The table lists the band gap and volume per atom of 9 crystals that contain sodium, calculated with PBE in CP2K. The mean atomic mass is not a calculated result but follows directly from the formula.

```json
[
  {"crystal": "NaLiB2O4 (I-4)", "band gap (eV)": 6.7, "mean atomic mass (u)": 14.4, "volume per atom (Å³)": 8.198},
  {"crystal": "NaNiO2 (R-3m)", "band gap (eV)": 0.0, "mean atomic mass (u)": 28.4, "volume per atom (Å³)": 10.204},
  {"crystal": "Na3TaNb2O9 (Amm2)", "band gap (eV)": 2.1, "mean atomic mass (u)": 38.6, "volume per atom (Å³)": 12.609},
  {"crystal": "NaCaO2 (P4/mmm)", "band gap (eV)": 0.0, "mean atomic mass (u)": 23.8, "volume per atom (Å³)": 14.082},
  {"crystal": "KNa3F4 (Pm-3m)", "band gap (eV)": 5.6, "mean atomic mass (u)": 23.0, "volume per atom (Å³)": 15.157},
  {"crystal": "NaHfCuN2 (P-4m2)", "band gap (eV)": 0.4, "mean atomic mass (u)": 58.6, "volume per atom (Å³)": 15.576},
  {"crystal": "NaLaO2 (R-3m)", "band gap (eV)": 3.8, "mean atomic mass (u)": 48.5, "volume per atom (Å³)": 16.669},
  {"crystal": "NaSn2BiO6 (C2/m)", "band gap (eV)": 1.9, "mean atomic mass (u)": 56.5, "volume per atom (Å³)": 17.208},
  {"crystal": "NaYPd10 (P6/mmm)", "band gap (eV)": 0.0, "mean atomic mass (u)": 98.0, "volume per atom (Å³)": 18.297}
]
```

The largest volume per atom here belongs to NaYPd10 (18.297 Å³), and the smallest to NaLiB2O4 (8.198 Å³). As a rule, though not always, a higher mean atomic mass comes with a larger volume per atom. NaNiO2 and KNa3F4 run against this trend. The mean atomic mass of NaNiO2 is higher (28.4 u versus 23.0 u), while its volume per atom is smaller (10.204 Å³ versus 15.157 Å³). Splitting the table, the 6 crystals that contain oxygen give a mean volume per atom of 13.162 Å³, while the others give 16.343 Å³.